Table of band gaps for crystals that contain indium

I calculated the band gaps of 12 crystals that contain indium with revPBE in ABINIT, and the table below lists the results. Before these calculations I relaxed the structures with PBEsol. I did not calculate the mean atomic mass. It comes from the chemical formula alone.

```
crystal          mean atomic mass (u)  band gap (eV)
Al2InN3 (P3m1)                  35.13            1.3
ScAlInN3 (P3m1)                 38.13            1.2
Al3InS6 (R3)                    38.81            2.3
ScGa2InO6 (R3)                  39.52            2.9
InAlN2 (P3m1)                   42.45            1.1
AlInO2 (R-3m)                   43.45            0.0
AlInS3 (R3c)                    47.60            1.7
AlGaInP3 (P3m1)                 50.74            1.2
AlIn3S6 (R3)                    56.38            1.1
In2S3 (R-3c)                    65.16            0.6
In2AsN (P-4m2)                  79.64            0.0
In2SbAs (P-4m2)                106.58            0.0
```

There is a tendency for the mean atomic mass to be lower in crystals whose band gap is larger, but it does not hold for every pair. An exception I find is ScGa2InO6, whose band gap (2.9 eV) is larger than that of Al2InN3 (1.3 eV) while its mean atomic mass (39.52 u) is higher than that of Al2InN3 (35.13 u).